## Refractive index and elastic constant C11 of crystals that contain zinc

Below are refractive index and elastic constant C11 of 9 crystals that contain zinc. All values come from PBE calculations in VASP.

```
crystal,structure,long-wavelength refractive index,C11 (GPa)
ZnAlGaSe4,I-4,2.632,55
MgZnSeS,R3m,2.321,94
ZnBeCdS3,P3m1,2.413,100
Zn2SeS,P3m1,2.549,104
ZnS,P6_3mc,2.426,116
MgZnO2,P3m1,1.941,191
MgZnGa4O8,F-43m,1.994,227
MgZnSn2O6,R3,2.085,268
ZnGeO3,R-3,2.120,324
```

The refractive index and the elastic constant C11 largely run against each other: a higher refractive index usually comes with a lower elastic constant C11. An exception: the refractive index of ZnGeO3 is higher than that of MgZnO2 (2.120 against 1.941), whereas its elastic constant C11 is higher (324 GPa against 191 GPa). Averaged over the 4 crystals that contain oxygen, the refractive index is 2.035. For the rest it is 2.468.